Point defects in crystals that contain silicon and their calculated change in volume per atom and density of states near the Fermi level

Calculated values of the change in volume per atom and density of states near the Fermi level are reported for 9 point defects in crystals that contain silicon. The unnamed code was used throughout, with HSE12s as the method.

```
crystal      crystal structure                      defect  change in volume (%)  DOS within 0.4 eV of the Fermi level (states/eV per atom)
ZrCo2Si2                I4/mmm  Na-doped, cell of 25 atoms                 1.055                                                        0.3
Y5Si3                 P6_3/mcm  Sb-doped, cell of 32 atoms                 0.915                                                        0.5
CuRh2Si                Heusler  Mn-doped, cell of 32 atoms                 0.894                                                        0.2
Ta2Si                   I4/mcm  Hf-doped, cell of 24 atoms                 0.875                                                        0.4
Nb3Si                    Pm-3n  Ge-doped, cell of 32 atoms                 0.408                                                        0.9
Zr2PtIr3Si4              P-4m2  Hf-doped, cell of 30 atoms                -0.117                                                        0.3
ZrNi2Si2                I4/mmm  Fe-doped, cell of 25 atoms                -0.140                                                        0.4
RuSi                 CsCl type  Mn-doped, cell of 32 atoms                -0.990                                                        0.1
HfNi2Si2                I4/mmm   W-doped, cell of 45 atoms                -1.129                                                        0.3
```

The lowest density of states near the Fermi level is obtained for Mn-doped RuSi, with 0.1 states/eV per atom, and the highest for Ge-doped Nb3Si, with 0.9 states/eV per atom. The density of states near the Fermi level does not vary in any systematic way with the change in volume per atom for these crystals.